# Maximum atomic spin moment and work function for a set of films with (001) faces

For 13 films with (001) faces, the maximum atomic spin moment and work function were calculated with PBE in VASP 6.6.1 and collected in the table below.

| crystal | crystal structure | film | max. spin moment of an atom (μB) | work function (eV) |
|---|---|---|---|---|
| Ni(001) | fcc | 8.8 Å | 0.74 | 4.9 |
| MnGaGe(001) | P4/nmm | 11.7 Å | 2.27 | 4.7 |
| Fe2CuAuBi2(001) | P-4m2 | 7.6 Å | 2.73 | 3.8 |
| Co2Pd3(001) | – | 10 Å, Co at the surface | 2.10 | 4.3 |
| MnSi(001) | P2_13 | 9.1 Å | 2.81 | 4.2 |
| Fe(001) | bcc | 5.7 Å | 2.93 | 4.0 |
| Al3CoPt4(001) | – | 10 Å, Co at the surface | 1.97 | 4.9 |
| MnGe(001) | P2_13 | 9.5 Å | 3.06 | 4.3 |
| MnFe2(001) | Fmmm | 18.1 Å | 2.31 | 4.8 |
| Mn2AlSb(001) | P2_1 | 9.9 Å | 3.42 | 4.2 |
| FeB(001) | Cmcm | 7.4 Å | 1.76 | 4.9 |
| GdTiN2(001) | – | 10 Å, Ti at the surface | 6.79 | 3.6 |
| Co(001) | fcc | 19.4 Å | 1.84 | 4.6 |

In most pairs of crystals, the one with the larger work function had the smaller maximum atomic spin moment. An example that did not follow was MnGe(001) against Fe2CuAuBi2(001). The work function was 4.3 eV for MnGe(001) and 3.8 eV for Fe2CuAuBi2(001), yet the maximum atomic spin moment of MnGe(001) (3.06 μB) was larger than that of Fe2CuAuBi2(001) (2.73 μB).